# Overview of mean nearest-neighbour distance, effective hole mass and formation energy in crystals that contain nitrogen

For this table we calculated the mean nearest-neighbour distance, effective hole mass and formation energy of 14 crystals that contain nitrogen, using optB88-vdW as implemented in SIESTA. No calculation was needed for the mean atomic mass, because it is set by the formula of each crystal. Calculations of this kind do not show whether all of these crystals can actually be made, and some of them exist only on paper.

| crystal | structure | mean atomic mass (u) | mean nearest-neighbour distance (Å) | hole mass (mₑ) | formation energy (eV/atom) |
|---|---|---|---|---|---|
| H3Se2C4NO | P-1 | 22 | 1.352 | 0.404 | −0.11 |
| Cd2SiGeN4 | I-4 | 48 | 1.920 | 1.099 | −0.50 |
| B2PN | P-4m2 | 17 | 1.753 | 0.304 | −0.52 |
| RbYCdN2 | P222 | 63 | 2.494 | 2.427 | −0.56 |
| CsRbY2Cd2N4 | P222 | 68 | 2.505 | 1.165 | −0.57 |
| CsYCdN2 | P222 | 72 | 2.516 | 1.250 | −0.59 |
| ZnSiN2 | R-3m | 30 | 2.012 | 0.681 | −0.64 |
| Zn2GaPN4 | I-4 | 36 | 1.812 | 1.026 | −0.76 |
| TaSbN2O | Fmmm | 69 | 2.092 | 0.135 | −1.09 |
| YScIn2N4 | Pmm2 | 52 | 2.324 | 0.696 | −1.13 |
| Mg2SiGeN4 | Pc | 26 | 1.881 | 1.596 | −1.16 |
| YGaN2 | R-3m | 47 | 2.285 | 0.669 | −1.16 |
| ScGaN2 | R-3m | 36 | 2.195 | 0.620 | −1.32 |
| NaLiSi4N6 | Cm | 19 | 1.813 | 2.610 | −1.35 |

We see no clear connection between effective hole mass and formation energy across these crystals. At the upper end of the formation energy range is H3Se2C4NO, with −0.11 eV/atom. At the lower end is NaLiSi4N6, with −1.35 eV/atom. Grouping the rows helps here: the crystals that contain cadmium, 4 in all, have a mean formation energy of −0.55 eV/atom, and the others have a mean of −0.92 eV/atom. Although ZnSiN2 and YGaN2 match closely in effective hole mass, at 0.681 mₑ and 0.669 mₑ, they differ clearly in formation energy, at −0.64 eV/atom and −1.16 eV/atom.